**Overview of electron affinity, ionisation energy and band gap in films with (001) faces**

Below are the electron affinity, ionisation energy and band gap of 8 films with (001) faces. Every value was computed with PBEsol using Quantum ESPRESSO 7.5.

```
crystal,crystal structure,film,electron affinity (eV),ionisation energy (eV),band gap (eV)
NaBH4(001),P4_2/nmc,8.7 Å,0.93,6.725,5.8
ZrGeO4(001),–,"10 Å, O at the surface",3.66,7.521,3.9
AlGaCu2O4(001),Pnnm,7.3 Å,3.71,4.716,1.0
HfTiO4(001),C2/m,14.5 Å,3.93,6.892,3.0
MgC2(001),I4/mmm,8.4 Å,4.40,6.712,2.3
Al2Ge2O7(001),C2/c,9.1 Å,4.54,7.975,3.4
TiCu4S4(001),I-42m,10.5 Å,4.76,5.615,0.9
Sb3N5(001),Cmcm,10.4 Å,5.53,5.806,0.3
```

Crystals with a larger electron affinity mostly show a smaller band gap, with some exceptions. Comparing Al2Ge2O7(001) and AlGaCu2O4(001) shows an exception. The electron affinity is larger for Al2Ge2O7(001) (4.54 eV) than for AlGaCu2O4(001) (3.71 eV). The band gap, however, is larger for Al2Ge2O7(001) (3.4 eV) than for AlGaCu2O4(001) (1.0 eV). The band gap is largest for NaBH4(001) and smallest for Sb3N5(001), at 5.8 eV and 0.3 eV respectively. The electron affinity of ZrGeO4(001) and of AlGaCu2O4(001) is nearly identical, at 3.66 eV and 3.71 eV, yet the band gap is 3.9 eV for ZrGeO4(001) and 1.0 eV for AlGaCu2O4(001).